Calculated formation energy and mean nearest-neighbour distance for crystals of space group Cm that contain arsenic

The table lists the formation energy and mean nearest-neighbour distance of 10 crystals of space group Cm that contain arsenic, calculated with PBE in VASP 6.6.1. Mean atomic masses need no calculation of the kind above. They are read off the chemical formula.

\begin{tabular}{lrrr}
\hline
crystal & mean atomic mass (u) & formation energy (eV/atom) & mean nearest-neighbour distance (Å) \\
\hline
InB5Sb5As & 71.05 & 0.4228 & 2.275 \\
Bi7As3 & 168.76 & 0.0447 & 2.873 \\
SbAs3Te5Se & 106.35 & -0.0379 & 2.832 \\
InB7As3P5 & 35.63 & -0.0746 & 2.018 \\
Al2Ga2InSb4As & 87.02 & -0.1749 & 2.637 \\
Ga7SbAs7P & 72.83 & -0.2225 & 2.480 \\
AlGaIn4As6 & 83.79 & -0.2814 & 2.591 \\
Ga7InAs7P & 72.39 & -0.3162 & 2.471 \\
Ta3NbAsP3 & 100.45 & -0.8646 & 2.547 \\
Ta2Nb2AsP3 & 89.44 & -0.8912 & 2.548 \\
\hline
\end{tabular}

The mean nearest-neighbour distance is largest for Bi7As3, at 2.873 Å, and smallest for InB7As3P5, at 2.018 Å. Crystals with a higher mean atomic mass mostly have a larger mean nearest-neighbour distance as well. Ta3NbAsP3 and Al2Ga2InSb4As go against this tendency. Ta3NbAsP3 has the higher mean atomic mass (100.45 u against 87.02 u), yet its mean nearest-neighbour distance is smaller: 2.547 Å against 2.637 Å.